**Crystals of space group P3m1: effective electron mass and band gap**

For 15 crystals of space group P3m1, the effective electron mass and band gap were calculated with PBE, using CP2K 2026.2, and are given in the following table. The crystal structures had previously been relaxed with PBEsol.

| crystal | electron mass (mₑ) | band gap (eV) |
|---|---|---|
| AlGaIn6N8 | 0.053 | 0.4 |
| Cd6Te5Se | 0.064 | 0.5 |
| Al4GaInAs6 | 0.081 | 0.7 |
| AlGa2In3N6 | 0.089 | 0.5 |
| MgZn4Cd3O8 | 0.110 | 0.5 |
| Pb3TeSeS | 0.125 | 0.4 |
| Mg3Cd4HgSe4S4 | 0.136 | 1.2 |
| YScAlN3 | 0.278 | 0.3 |
| SiSnC2 | 0.356 | 1.4 |
| Si7GeC8 | 0.362 | 2.2 |
| Hf2SiGeO8 | 0.599 | 3.7 |
| HfSi3O8 | 0.844 | 4.7 |
| TiSi2SnO8 | 0.942 | 3.5 |
| HfSi2SnO8 | 1.012 | 3.0 |
| ZrSi2SnO8 | 1.201 | 3.1 |

The largest effective electron mass in the table belongs to ZrSi2SnO8, with 1.201 mₑ, and the smallest to AlGaIn6N8, with 0.053 mₑ. The effective electron mass and the band gap tend to rise together across the table. Of YScAlN3 and Al4GaInAs6, it is YScAlN3 that has the larger effective electron mass (0.278 mₑ, against 0.081 mₑ for Al4GaInAs6). Its band gap, however, is smaller: 0.3 eV against 0.7 eV. Along TiSi2SnO8 0.942 mₑ, ZrSi2SnO8 1.201 mₑ, HfSi2SnO8 1.012 mₑ, where only one element changes by descending one group of the periodic table, the effective electron mass neither rises nor falls consistently. The mean effective electron mass is 0.759 mₑ over the 7 crystals that contain silicon and 0.117 mₑ over the remaining ones.